## Calculated transverse speed of sound, elastic constant C12 and elastic constant C11 for crystals of space group I4/mmm

Below, transverse speed of sound, elastic constant C12 and elastic constant C11 for 17 crystals of space group I4/mmm. All of it was calculated in UPET at the PET-OMat-S level.

| crystal | transverse speed of sound (km/s) | C12 (GPa) | C11 (GPa) |
|---|---|---|---|
| NiIr2Si6 | 2.19 | 118 | 216 |
| SrLaBi | 1.75 | 13 | 49 |
| HfAl3 | 3.33 | 70 | 187 |
| Li2PdH4 | 2.29 | 4 | 92 |
| ZrHf3N4 | 3.34 | 119 | 515 |
| Cu2Pb | 1.12 | 74 | 98 |
| Nb2VCN2 | 4.25 | 271 | 484 |
| Nb4Sn3 | 2.69 | 112 | 203 |
| TaAl2Pt | 1.38 | 156 | 226 |
| CoNi3 | 3.27 | 154 | 269 |
| ThNi2Si2 | 2.93 | 94 | 243 |
| Zr2HfN3 | 3.74 | 202 | 414 |
| Ir2RuSi6 | 2.44 | 129 | 252 |
| GdHf2Ge2 | 1.88 | 73 | 104 |
| Al2GaN3 | 5.74 | 40 | 533 |
| CoNi4Si10 | 3.03 | 99 | 211 |
| YAl8Ni4 | 4.09 | 61 | 254 |

Looking at transverse speed of sound, the range runs from 1.12 km/s for Cu2Pb up to 5.74 km/s for Al2GaN3. Sort by transverse speed of sound and the elastic constant C11 mostly climbs along, though a few crystals step out of line. Take HfAl3 and Ir2RuSi6: the transverse speed of sound is higher for HfAl3 (3.33 km/s against 2.44 km/s), but the elastic constant C11 is lower (187 GPa against 252 GPa). HfAl3 and ZrHf3N4 match in transverse speed of sound, 3.33 km/s to 3.34 km/s, yet differ clearly in elastic constant C11, 187 GPa to 515 GPa. For the 4 crystals that contain nitrogen, the mean transverse speed of sound comes to 4.27 km/s. The others average 2.49 km/s.